Below are 19 films that contain carbon. For each, the table gives mean nearest-neighbour distance, work function and density of states near the Fermi level as calculated with r2SCAN in the unnamed code.

```
crystal         crystal structure                    film  mean nearest-neighbour distance (Å)  work function (eV)  DOS within 0.2 eV of the Fermi level (states/eV per atom)
Ta4NbC5(100)                    –  9 Å, Ta at the surface                               2.1012                 4.2                                                       0.26
TiTaNb2C4(110)               P4mm                   8.8 Å                               2.1164                 3.5                                                       0.28
LiC6(10-10)                P6/mmm                   7.5 Å                               1.4829                 5.7                                                       0.28
Ta2NbC3(10-10)              P-3m1                   8.2 Å                               2.0814                 4.2                                                       0.31
TiVC2(110)                 P4/mmm                   8.4 Å                               2.0502                 4.1                                                       0.32
ZrTaC2(010)                  C2/m                   4.8 Å                               2.1835                 3.6                                                       0.38
NbC(10-10)              NiAs type                   5.4 Å                               2.1449                 3.8                                                       0.41
Ta2VC3(010)                  Immm                   6.5 Å                               2.1056                 3.6                                                       0.44
TaNb2CN2(010)                Imm2                   6.6 Å                               2.1341                 3.0                                                       0.49
TaNbC2(11-20)                R-3m                   4.7 Å                               2.1691                 4.1                                                       0.51
Sc2CN(110)                 P4/mmm                   4.6 Å                               2.2026                 4.2                                                       0.53
Ta6C2N(11-20)                P312                   8.1 Å                               2.0989                 3.7                                                       0.55
Zr2AlC(10-10)            P6_3/mmc                   8.5 Å                               2.3925                 3.8                                                       0.56
GeSn2C(100)                Pmn2_1                   5.8 Å                               2.2922                 4.5                                                       0.62
Nb4CN(010)                 P2_1/m                   7.8 Å                               2.1022                 3.4                                                       0.72
ScC(001)                rock salt                  13.9 Å                               2.3101                 4.4                                                       0.76
TaNbC(11-20)                 P3m1                   6.2 Å                               2.1081                 3.4                                                       0.82
Ti4CO(110)                 I4_1md                   7.4 Å                               2.0605                 3.3                                                       1.12
PaC2(001)                  I4/mmm                   6.1 Å                               1.6534                 4.0                                                       1.30
```

The mean nearest-neighbour distance of Zr2AlC(10-10) is 2.3925 Å, the largest here. The mean nearest-neighbour distance of LiC6(10-10) is 1.4829 Å, the smallest here. No clear trend connects density of states near the Fermi level with mean nearest-neighbour distance for these crystals.